Table of transverse speed of sound, bulk modulus, Poisson's ratio and shear modulus for crystals that contain indium

Using MACE with MACE-MPA-0+D3(BJ), transverse speed of sound, bulk modulus, Poisson's ratio and shear modulus were calculated for 9 crystals that contain indium. The table gives the results.

```json
[
  {"crystal": "Al5Ga3In2N10 (Pm)", "transverse speed of sound (km/s)": 4.65, "bulk modulus (GPa)": 230.94, "Poisson's ratio": 0.26, "shear modulus (GPa)": 134.99},
  {"crystal": "Al3InO6 (Pc)", "transverse speed of sound (km/s)": 4.71, "bulk modulus (GPa)": 218.81, "Poisson's ratio": 0.27, "shear modulus (GPa)": 116.00},
  {"crystal": "AlGa3In2N6 (Cm)", "transverse speed of sound (km/s)": 3.67, "bulk modulus (GPa)": 153.40, "Poisson's ratio": 0.27, "shear modulus (GPa)": 82.17},
  {"crystal": "LuAl2InO6 (Cm)", "transverse speed of sound (km/s)": 3.34, "bulk modulus (GPa)": 148.29, "Poisson's ratio": 0.30, "shear modulus (GPa)": 67.21},
  {"crystal": "MgGa2In2CdO8 (Pm)", "transverse speed of sound (km/s)": 2.74, "bulk modulus (GPa)": 144.95, "Poisson's ratio": 0.36, "shear modulus (GPa)": 45.40},
  {"crystal": "MgZn2GaInO6 (Pm)", "transverse speed of sound (km/s)": 2.82, "bulk modulus (GPa)": 139.06, "Poisson's ratio": 0.36, "shear modulus (GPa)": 43.12},
  {"crystal": "ScAlGaInO6 (Cm)", "transverse speed of sound (km/s)": 2.81, "bulk modulus (GPa)": 128.56, "Poisson's ratio": 0.36, "shear modulus (GPa)": 39.02},
  {"crystal": "ScIn3Cu4O8 (C2/m)", "transverse speed of sound (km/s)": 2.42, "bulk modulus (GPa)": 123.26, "Poisson's ratio": 0.37, "shear modulus (GPa)": 34.26},
  {"crystal": "AlGaIn8As10 (Cm)", "transverse speed of sound (km/s)": 2.05, "bulk modulus (GPa)": 60.27, "Poisson's ratio": 0.34, "shear modulus (GPa)": 22.34}
]
```

- Sorting by Poisson's ratio puts the crystals roughly, but not strictly, in order of falling shear modulus.
- Not every pair fits. MgGa2In2CdO8 has 0.36 for the Poisson's ratio and AlGaIn8As10 has 0.34, but the shear modulus of MgGa2In2CdO8 (45.40 GPa) is higher than that of AlGaIn8As10 (22.34 GPa).
- Mean Poisson's ratio: 0.30 for the 6 crystals that contain aluminium, 0.36 for all others.